Calculated values of maximum zone-centre phonon frequency without LO shift, elastic constant C12 and longitudinal speed of sound are given below for 11 crystals of space group P3m1. All calculations were performed with PET-OMat-S in UPET 0.3.1.

```
crystal      max. phonon at Γ, no LO shift (cm⁻¹)  C12 (GPa)  longitudinal speed of sound (km/s)
ZrNb2MoN4                                  523.42      160.2                               7.768
ZrHf3Nb2N6                                 538.08      159.2                               6.247
ZrCr2MoN4                                  638.42       98.1                               7.738
TiMoSi                                     400.52       97.7                               5.470
TiCo6Si3Sn3                                381.03       95.3                               5.794
TiTaMoP3                                   413.06       94.4                               6.481
MnZn2CdO4                                  534.72       83.7                               5.297
Mg2Cu4Te3S3                                363.44       49.5                               3.844
Zn2TeSe                                    196.39       35.5                               3.817
AlGaBiP                                    344.98       34.7                               3.820
Cs3SbAsCl9                                 307.08        5.9                               2.317
```

- At the top of the range in maximum zone-centre phonon frequency without LO shift stands ZrCr2MoN4 with 638.42 cm⁻¹. At the bottom stands Zn2TeSe with 196.39 cm⁻¹.
- Crystals with a higher longitudinal speed of sound mostly have a higher maximum zone-centre phonon frequency without LO shift as well.
- One exception is given by ZrNb2MoN4 and ZrHf3Nb2N6, with values of longitudinal speed of sound of 7.768 km/s and 6.247 km/s and values of maximum zone-centre phonon frequency without LO shift of 523.42 cm⁻¹ and 538.08 cm⁻¹. Here the crystal with the higher longitudinal speed of sound, ZrNb2MoN4, has the lower maximum zone-centre phonon frequency without LO shift.
- Averaged over the 3 crystals that contain zirconium, the maximum zone-centre phonon frequency without LO shift is 566.64 cm⁻¹. The remaining crystals average 367.65 cm⁻¹.